The band gap, effective electron mass and effective hole mass in this table come from HISS calculations in the unnamed plane-wave code and cover 11 crystals of three elements. All structures come from an earlier relaxation with HSE06. The mean atomic mass column comes from the chemical formula alone.

```
crystal                    band gap (eV)  mean atomic mass (u)  electron mass (mₑ)  hole mass (mₑ)
Ba2HfSe4 (I4/mmm)                    1.5                 109.9               0.247            0.70
In2GeTe (I-42d)                      0.7                 107.5               0.037            0.09
Sr2MgSb2 (Cmc2_1)                    1.6                  88.6               0.296            0.48
In4AsP3 (P3m1)                       1.4                  78.4               0.084            0.21
Ba3MoO6 (C2/m)                       4.0                  60.4               0.801            1.67
MnWO4 (P2/c)                         3.8                  50.5               2.099            1.03
LuAlO3 (cubic perovskite)            5.5                  50.0               0.444            0.73
MgWO4 (P2/c)                         5.7                  45.4               2.208            2.27
LaAlO3 (cubic perovskite)            5.6                  42.8               0.441            0.83
SrB2C2 (I4/mcm)                      1.1                  26.7               0.702            0.51
MgTiO3 (R3c)                         6.0                  24.0               1.668            2.23
```

On the whole, effective electron mass rises with effective hole mass in this table, with some exceptions. LaAlO3 does not fit the trend. Compared with SrB2C2, its effective hole mass is larger (0.83 mₑ against 0.51 mₑ), while its effective electron mass is smaller (0.441 mₑ against 0.702 mₑ). Effective electron mass ranges from 0.037 mₑ for In2GeTe up to 2.208 mₑ for MgWO4.